This table covers 13 gallium vacancies. It shows the maximum shift of a host atom and outward shift of the neighbours of each. The values were computed with LDA, using GPAW 26.7.0.

| crystal | crystal structure | defect | max. shift of a host atom (Å) | mean outward shift of neighbours (Å) |
|---|---|---|---|---|
| KGa3 | I-4m2 | Ga vacancy (4-fold site), cell of 23 atoms | 0.57 | -0.566 |
| AlGaInAs3 | Pmm2 | Ga vacancy, cell of 23 atoms | 0.56 | -0.312 |
| Ga2InAs3 | Cm | Ga vacancy (site 3 of 4), cell of 23 atoms | 0.39 | -0.283 |
| Ga2AsP | Cmm2 | Ga vacancy (site 4 of 4), cell of 31 atoms | 0.36 | -0.269 |
| Ga5In3As8 | Amm2 | Ga vacancy (site 3 of 3), cell of 31 atoms | 0.35 | -0.279 |
| Ga2CS | R3m | Ga vacancy (4-fold site), cell of 27 atoms | 0.32 | 0.325 |
| Ga5As4P | R3m | Ga vacancy (site 4 of 5), cell of 29 atoms | 0.31 | -0.287 |
| Al2Ga2InAs5 | Imm2 | Ga vacancy (site 2 of 2), cell of 29 atoms | 0.28 | -0.251 |
| GaSiGe2 | P1 | Ga vacancy (next to 3 Ga, 4 Ge and 3 Si), cell of 31 atoms | 0.23 | -0.041 |
| GaP | zinc blende | Ga vacancy, cell of 31 atoms | 0.18 | -0.183 |
| GaAlP2 | Cm | Ga vacancy (site 2 of 2), cell of 31 atoms | 0.18 | -0.092 |
| YTi2Ga4 | I4/mmm | Ga vacancy, cell of 27 atoms | 0.16 | -0.028 |
| Nb2GaC | P6_3/mmc | Ga vacancy, cell of 31 atoms | 0.08 | -0.015 |

Of all crystals here, the Ga vacancy in KGa3 has the largest maximum shift of a host atom. Its value is 0.57 Å. The smallest maximum shift of a host atom is that of the Ga vacancy in Nb2GaC, at 0.08 Å. The outward shift of the neighbours mostly falls as the maximum shift of a host atom grows. A few crystals may break this pattern.

The Ga vacancy in Ga2CS and the Ga vacancy in GaP go against this tendency. The Ga vacancy in Ga2CS has the larger maximum shift of a host atom, 0.32 Å against 0.18 Å. Yet its outward shift of the neighbours is larger, 0.325 Å against -0.183 Å. Another exception follows from the Ga vacancy in Ga2AsP and the Ga vacancy in Ga5As4P. For the Ga vacancy in Ga2AsP, the maximum shift of a host atom is 0.36 Å. For the Ga vacancy in Ga5As4P, it is 0.31 Å. So the Ga vacancy in Ga2AsP has the larger maximum shift of a host atom. The outward shift of the neighbours of the Ga vacancy in Ga2AsP, however, is larger: -0.269 Å against -0.287 Å. The 4 crystals that contain indium have a mean maximum shift of a host atom of 0.40 Å. The remaining crystals average 0.27 Å.